# Table of ionisation energy, electron affinity and minimum direct gap for films that contain silver

The calculations used LDA as implemented in CP2K. They were carried out for 11 films that contain silver. The table gives the resulting ionisation energy, electron affinity and minimum direct gap. The calculations used structures relaxed earlier with PBEsol.

```
crystal,crystal structure,film,ionisation energy (eV),electron affinity (eV),minimum direct gap (eV)
Ag2Te(010),P2_1/c,4.4 Å,4.457,4.21,0.25
Ag3SnP7(010),P2_1/m,16.5 Å,5.304,5.07,0.26
AgAsPI(110),Pmm2,5.5 Å,5.053,4.77,0.28
CaAgSb(010),Pnma,6.8 Å,4.458,4.13,0.33
Ag2O(111),Pn-3m,10.9 Å,5.441,5.10,0.34
Ag5Br2Cl3(100),Immm,5.9 Å,5.652,5.32,0.42
InAgS2(11-20),P3m1,8.2 Å,5.785,5.00,0.79
AlAgO2(11-20),R-3m,7.2 Å,5.494,4.08,1.41
Ag2S(100),Cmcm,9.3 Å,5.848,4.55,1.51
AgHF2(11-20),R-3m,3.7 Å,6.734,4.48,2.26
NaSc2AgO4(010),C2/m,8.0 Å,5.151,2.56,2.74
```

The table shows a tendency. A larger minimum direct gap usually comes with a higher ionisation energy. NaSc2AgO4(010) and Ag5Br2Cl3(100) go against this tendency. NaSc2AgO4(010) has the larger minimum direct gap, 2.74 eV against 0.42 eV. Yet its ionisation energy is lower, 5.151 eV against 5.652 eV.